# Change in volume per atom and maximum gap near the Fermi level across germanium-doped crystals

For 11 germanium-doped crystals, the change in volume per atom and maximum gap near the Fermi level were calculated with r2SCAN, using VASP. The results are collected in the table that follows.

| crystal | crystal structure | defect | change in volume (%) | max. gap near the Fermi level (eV) |
|---|---|---|---|---|
| InN | zinc blende | Ge-doped, cell of 32 atoms | 4.1 | 0.20 |
| Mg3Sb2 | P-3m1 | Ge-doped, cell of 30 atoms | -1.3 | 0.49 |
| NbFeSb | half-Heusler | Ge-doped, cell of 24 atoms | -1.3 | 0.70 |
| AlInAs2 | P-4m2 | Ge-doped, cell of 32 atoms | 1.0 | 0.74 |
| AlAs | wurtzite | Ge-doped, cell of 36 atoms | 0.5 | 0.88 |
| CuBS2 | I-42d | Ge-doped, cell of 32 atoms | 4.9 | 1.01 |
| AlGaAsP | P3m1 | Ge-doped, cell of 36 atoms | 0.2 | 1.27 |
| BP | zinc blende | Ge-doped, cell of 32 atoms | 0.9 | 1.37 |
| Al6AsP5 | Cm | Ge-doped, cell of 36 atoms | 0.9 | 1.45 |
| LuAl2BiO6 | R3 | Ge-doped, cell of 40 atoms | -0.8 | 1.86 |
| ScAlO3 | R3c | Ge-doped, cell of 40 atoms | 2.7 | 3.80 |

The spread in maximum gap near the Fermi level is bounded by Ge-doped InN, at 0.20 eV, and Ge-doped ScAlO3, at 3.80 eV. In this table, the maximum gap near the Fermi level and the change in volume per atom show no clear relation to each other. Averaged over the 6 crystals that contain aluminium, the maximum gap near the Fermi level is 1.67 eV. For the remainder, the average is 0.75 eV.